# Band gap, Young's modulus, lattice parameter a and bulk modulus of crystals of space group Pmmm that contain silicon: calculated values

In the table that follows, 7 crystals of space group Pmmm that contain silicon are listed together with their band gap, Young's modulus, lattice parameter a and bulk modulus. These values were not measured but calculated, with PBEsol in VASP.

```
crystal    band gap (eV)  Young's modulus (GPa)  a (Å)  bulk modulus (GPa)
Si3GeO8            3.892                    458   2.73               277.6
TiSiO4             1.221                    351   2.80               248.5
SnSiO4             1.714                    292   2.95               228.1
Ti2SiSnO8          1.293                    287   2.94               227.0
TiPdSi2            0.000                     69   3.50               165.8
Ti3NbSi4           0.000                    122   3.55               149.0
ZrTiSi2            0.000                    135   3.76               132.7
```

The band gap and the bulk modulus went largely together: a larger band gap usually came with a higher bulk modulus. This did not hold for SnSiO4 and TiSiO4. The band gap of SnSiO4 was larger (1.714 eV against 1.221 eV), while its bulk modulus was lower (228.1 GPa against 248.5 GPa). Averaged over the 4 crystals that contain oxygen, the band gap came to 2.030 eV, against 0.000 eV for the remaining crystals.

It is common for PBEsol to give band gaps that are smaller than those measured.